Listed are 8 crystals that contain gallium and their effective electron mass and minimum direct gap. The calculations used GLLB-SC and were carried out in GPAW. The structures come from an earlier relaxation with PBEsol. The mean atomic mass comes from the formula alone, not from the calculations.

```
crystal,electron mass (mₑ),mean atomic mass (u),minimum direct gap (eV)
ScGaO3 (C2/m),0.47,33,6.3
Ga3P2N (Cmc2_1),0.37,48,2.9
AlGaAsP (P3m1),0.34,51,2.1
Ga3SbAsP (Imm2),0.06,73,0.7
AlGaO3 (P2_1),0.47,29,6.7
GaAgSe2 (I-42d),0.09,84,1.0
Sc2GaInO6 (R3),0.50,37,6.5
YScGaN3 (Imm2),0.43,41,3.2
```

- The minimum direct gap ranges from 0.7 eV for Ga3SbAsP to 6.7 eV for AlGaO3.
- The minimum direct gap mostly follows the effective electron mass. A larger effective electron mass usually comes with a larger minimum direct gap.
- Compare Sc2GaInO6 with AlGaO3. With 0.50 mₑ against 0.47 mₑ, Sc2GaInO6 has the larger effective electron mass. Its minimum direct gap, however, is smaller, at 6.5 eV against 6.7 eV.
- The 3 crystals that contain oxygen have a mean minimum direct gap of 6.5 eV. For the others, the mean is 2.0 eV.